Calculated with PET-OMAD-S in UPET: change in volume per atom and distance to the site's neighbours of 10 nitrogen-doped crystals.

| crystal | crystal structure | defect | change in volume (%) | mean distance to neighbours (Å) |
|---|---|---|---|---|
| RuB2 | Pmmn | N-doped, cell of 24 atoms | 0.633 | 1.542 |
| Si2GeC | P3m1 | N-doped, cell of 32 atoms | 0.425 | 2.036 |
| TaSiC2 | P6_3mc | N-doped, cell of 48 atoms | −0.355 | 2.021 |
| CuO | P4_2/mmc | N-doped, cell of 32 atoms | −0.371 | 1.889 |
| NbC | I4/mmm | N-doped, +1.6% biaxial strain in the (001) plane, cell of 32 atoms | −0.058 | 2.333 |
| AlGa2As2P | Pm | N-doped, cell of 24 atoms | −4.624 | 2.062 |
| Cu2O | Pn-3m | N-doped, cell of 24 atoms | −0.378 | 1.796 |
| Si7C | C2/m | N-doped, cell of 32 atoms | −0.564 | 2.077 |
| Si3SnC4 | P3m1 | N-doped, −1.5% biaxial strain in the (0001) plane, cell of 32 atoms | −0.106 | 1.945 |
| LuH2 | fluorite | N-doped, cell of 24 atoms | 1.322 | 2.122 |

Of all entries, N-doped LuH2 shows the largest change in volume per atom (1.322 %) and N-doped AlGa2As2P the smallest (−4.624 %). Across these crystals, distance to the site's neighbours does not follow change in volume per atom in any clear way.